Notes on crystals of space group P2: minimum direct gap and lattice parameter b

The following 9 crystals of space group P2 were calculated with LDA. The program was VASP. The table shows their minimum direct gap and lattice parameter b.

\begin{tabular}{lrr}
\hline
crystal & minimum direct gap (eV) & b (Å) \\
\hline
SiSnPbO6 & 1.6 & 6.2023 \\
NbVIn2O8 & 2.2 & 5.6660 \\
SiSnCO6 & 2.7 & 5.4170 \\
ZnCdW2O8 & 2.9 & 5.7687 \\
MgCdW2O8 & 3.1 & 5.7386 \\
TaNbIn2O8 & 3.6 & 5.7508 \\
LaYTa2O8 & 4.1 & 5.4873 \\
HfSiGeO6 & 4.5 & 6.0694 \\
ZrSiGeO6 & 4.6 & 6.1009 \\
\hline
\end{tabular}

The table gives no sign of a clear link between the lattice parameter b and the minimum direct gap. At the top of the range lies SiSnPbO6, with a lattice parameter b of 6.2023 Å. At the bottom lies SiSnCO6, with 5.4170 Å. The 4 crystals that contain silicon have a mean lattice parameter b of 5.9474 Å. For the others, the mean is 5.6823 Å.